# Calculated elastic constant C12, density and volume per atom for elemental crystals

The values in this table were calculated, not taken from elsewhere: elastic constant C12, density and volume per atom for 13 elemental crystals, from PBE+D3(BJ) runs in GPAW.

\begin{tabular}{lrrrr}
\hline
crystal & structure & C12 (GPa) & density (g/cm³) & volume per atom (Å³) \\
\hline
Cu & fcc & 144.14 & 9.242 & 11.42 \\
Al & fcc & 65.01 & 2.833 & 15.82 \\
Ag & fcc & 99.79 & 10.620 & 16.87 \\
Au & fcc & 151.86 & 18.690 & 17.50 \\
Au & bcc & 163.96 & 18.657 & 17.53 \\
Ge & Pm-3m & 26.44 & 6.297 & 19.15 \\
As & R-3m & 35.00 & 5.935 & 20.96 \\
Mg & bcc & 39.59 & 1.870 & 21.59 \\
S & P3\_121 & 5.50 & 2.282 & 23.48 \\
Sb & Pm-3m & 15.43 & 7.104 & 28.46 \\
Te & Pm-3m & 30.75 & 6.810 & 31.11 \\
Te & P3\_121 & 12.31 & 6.680 & 31.72 \\
Bi & Pm-3m & 8.60 & 10.324 & 33.61 \\
\hline
\end{tabular}

The elastic constant C12 and the volume per atom tended to move in opposite directions: where the elastic constant C12 was higher, the volume per atom was mostly smaller. One exception was Au (bcc): its elastic constant C12 was higher than that of Al (163.96 GPa against 65.01 GPa), yet its volume per atom was larger (17.53 Å³ against 15.82 Å³). The elastic constant C12 ranged from 5.50 GPa for S up to 163.96 GPa for Au (bcc).